### Band gaps calculated for crystals of space group P-4

The table contains 6 crystals of space group P-4 together with their band gaps, which were calculated with optB86b-vdW in VASP. The crystal structures used here had been relaxed beforehand with PBE. The column with the mean atomic mass was added from the formulas and was not an output of the calculations.

```
crystal  band gap (eV)  mean atomic mass (u)
TiSi3O8          4.341                    22
Si3GeO8          5.050                    24
Si3SnO8          3.745                    28
HfSi3O8          4.783                    33
Pd8PI            0.000                   101
Pt8PI            0.000                   172
```

I found that a larger band gap usually went together with a lower mean atomic mass. The trend was broken by Si3GeO8 and TiSi3O8: although the band gap of Si3GeO8 (5.050 eV) was larger than that of TiSi3O8 (4.341 eV), its mean atomic mass (24 u) was higher than that of TiSi3O8 (22 u).